### Calculated band gap, volume per atom, density and formation energy for crystals that contain fluorine

Calculated band gap, volume per atom, density and formation energy of 17 crystals that contain fluorine. Method PBEsol, program VASP 6.6.1.

| crystal | band gap (eV) | volume per atom (Å³) | density (g/cm³) | formation energy (eV/atom) |
|---|---|---|---|---|
| SrCaF4 (Imma) | 6.81 | 14.65 | 3.85 | -3.9511 |
| Rb2MnF6 (Fm-3m) | 2.53 | 16.78 | 3.74 | -2.7208 |
| KSbF6 (P4_2/mcm) | 5.03 | 16.89 | 3.38 | -2.5856 |
| Rb3FeF6 (I4/mmm) | 0.90 | 19.46 | 3.64 | -2.5147 |
| NaNb4O5F (P4/mmm) | 0.00 | 12.75 | 5.84 | -2.3830 |
| VTlF8 (Amm2) | 1.55 | 13.52 | 5.00 | -2.3069 |
| RbKNiF6 (F-43m) | 1.69 | 15.58 | 3.52 | -2.2279 |
| ScInAg2F6 (Fm-3m) | 0.26 | 15.67 | 5.19 | -2.1090 |
| SbF3 (Fm-3m) | 3.50 | 10.91 | 6.80 | -1.9743 |
| Na3Cu2F5 (I4/mmm) | 0.22 | 12.24 | 3.95 | -1.9181 |
| KCdCO3F (P-6m2) | 1.87 | 13.95 | 3.92 | -1.7822 |
| ZnAgF3 (Pnma) | 1.25 | 12.39 | 6.17 | -1.7257 |
| TlNiAgF4 (I4mm) | 0.53 | 14.42 | 7.35 | -1.4030 |
| LiAg4F5 (R-3m) | 0.00 | 12.45 | 7.12 | -1.2915 |
| Zr4H3F (I-42m) | 0.00 | 13.49 | 5.95 | -0.8582 |
| CsS3F (R3m) | 1.74 | 34.55 | 2.38 | -0.6572 |
| Ag5Cl4F (I4/mmm) | 0.20 | 20.36 | 5.71 | -0.4769 |

Volume per atom ranges from 10.91 Å³ for SbF3 to 34.55 Å³ for CsS3F. Where density is higher, volume per atom is mostly smaller. TlNiAgF4 and Na3Cu2F5 go against this. TlNiAgF4 has the higher density (7.35 g/cm³ against 3.95 g/cm³) but a larger volume per atom (14.42 Å³ against 12.24 Å³). The mean atomic mass explains the higher density of TlNiAgF4 relative to Na3Cu2F5: 63.85 u versus 29.11 u, enough to outweigh its larger volume per atom. These calculations do not show whether all of these crystals can be made. Some exist only on paper.